Using GPAW 26.7.0 and r2SCAN, the elastic constant C13, maximum zone-centre phonon frequency without LO shift and bulk modulus were calculated for 9 crystals that contain sulfur. The results are tabulated below.

```
crystal,structure,C13 (GPa),"max. phonon at Γ, no LO shift (cm⁻¹)",bulk modulus (GPa)
Cd2HgTe2S,P3m1,31,258.67,45
Hg3TeSeS,P3m1,34,238.48,47
Hg3TeS2,P3m1,36,267.34,49
Mg3HgSe2S2,P3m1,37,365.62,54
Cd2SeS,R3m,40,263.17,56
Zn2Hg2SeS3,P3m1,44,328.10,61
ZnS,wurtzite,45,341.76,80
Cd3Se2S,I-4m2,49,258.35,55
PdS,P4_2/mmc,100,409.97,109
```

The bulk moduli and elastic constants C13 broadly follow each other: where the bulk modulus is higher, the elastic constant C13 is mostly higher too. The trend does not hold for Zn2Hg2SeS3 and Cd3Se2S. Although the bulk modulus of Zn2Hg2SeS3 is higher (61 GPa compared with 55 GPa), its elastic constant C13 of 44 GPa is lower than the 49 GPa of Cd3Se2S. Of the crystals in the table, 5 contain mercury. Their mean bulk modulus is 51 GPa, while that of the rest is 75 GPa.